**Table of calculated density of states near the Fermi level, mean nearest-neighbour distance and density: crystals of space group Cmmm**

This table gives calculated values, not measured ones: the density of states near the Fermi level, mean nearest-neighbour distance and density of 13 crystals of space group Cmmm, obtained with LDA in the unnamed code. The calculations do not produce the mean atomic mass. It comes directly from the chemical formula.

| crystal | mean atomic mass (u) | DOS within 0.2 eV of the Fermi level (states/eV per atom) | mean nearest-neighbour distance (Å) | density (g/cm³) |
|---|---|---|---|---|
| TaRe | 184 | 0.53 | 2.71 | 19.532 |
| WSiGe | 95 | 0.17 | 2.61 | 11.349 |
| TaRuO4 | 58 | 0.63 | 1.98 | 8.862 |
| TiIrO4 | 51 | 0.35 | 1.95 | 8.202 |
| La3Sn7 | 125 | 0.52 | 3.19 | 7.754 |
| TaVO4 | 49 | 0.58 | 1.96 | 7.753 |
| TiTaO4 | 49 | 0.59 | 1.97 | 7.510 |
| Te | 128 | 0.55 | 3.13 | 6.884 |
| NbSbTe4 | 121 | 0.48 | 2.77 | 6.319 |
| NbVO4 | 35 | 0.58 | 1.94 | 5.494 |
| TiNbO4 | 34 | 0.55 | 1.96 | 5.269 |
| TiVO4 | 27 | 0.48 | 1.90 | 4.625 |
| NbSbS4 | 57 | 0.31 | 2.45 | 4.313 |

The mean nearest-neighbour distance ranges from 1.90 Å for TiVO4 to 3.19 Å for La3Sn7. The table shows a tendency for the mean nearest-neighbour distance to increase along with the mean atomic mass. Counter to this tendency, the mean nearest-neighbour distance of TaRe (2.71 Å) is smaller than that of La3Sn7 (3.19 Å), even though the mean atomic mass of TaRe is higher (184 u vs 125 u). With only one element exchanged down its group, the mean nearest-neighbour distance grows step by step: TiVO4 1.90 Å, TiNbO4 1.96 Å, TiTaO4 1.97 Å.